# Calculated substitution energy, gap between filled and empty levels and change in volume per atom of selenium-doped crystals

Calculated values of the substitution energy, gap between filled and empty levels and change in volume per atom are reported here for 9 selenium-doped crystals. All calculations were carried out in VASP at the r2SCAN level.

```
crystal	crystal structure	defect	substitution energy (eV)	gap between filled and empty levels (eV)	change in volume (%)
B5As2P3	Imm2	Se-doped, cell of 30 atoms	2.54	0.000	1.316
CuCl	zinc blende	Se-doped, cell of 32 atoms	0.68	0.000	0.805
ZnO	rock salt	Se-doped, cell of 54 atoms	4.45	1.119	3.381
Ca3GeO	Pm-3m	Se-doped, cell of 40 atoms	5.22	0.277	5.813
AlGaSbAs	R3m	Se-doped, cell of 28 atoms	0.00	0.000	-0.809
ZrSO	P4/nmm	Se-doped, cell of 24 atoms	0.62	1.154	1.135
SrLiSb	Pnma	Se-doped, cell of 24 atoms	-0.24	0.000	-1.771
LiMgP	half-Heusler	Se-doped, cell of 48 atoms	0.18	0.000	0.463
Al4SbAs3	Pmm2	Se-doped, cell of 32 atoms	-0.17	0.000	-1.696
```

Of all entries, Se-doped Ca3GeO has the highest substitution energy, at 5.22 eV, while Se-doped SrLiSb has the lowest, at -0.24 eV. A tendency is seen for the substitution energy to rise with the change in volume per atom: a larger change in volume per atom mostly goes with a higher substitution energy.

An exception is found in Se-doped ZrSO and Se-doped CuCl: the change in volume per atom of Se-doped ZrSO is larger (1.135 % against 0.805 %), yet its substitution energy is lower (0.62 eV against 0.68 eV). Among the crystals, 3 contain oxygen. Their mean substitution energy is 3.43 eV, against 0.50 eV for the remainder.

The energies listed are those of neutral defects, with the atoms added or removed taken from or given to the pure elements.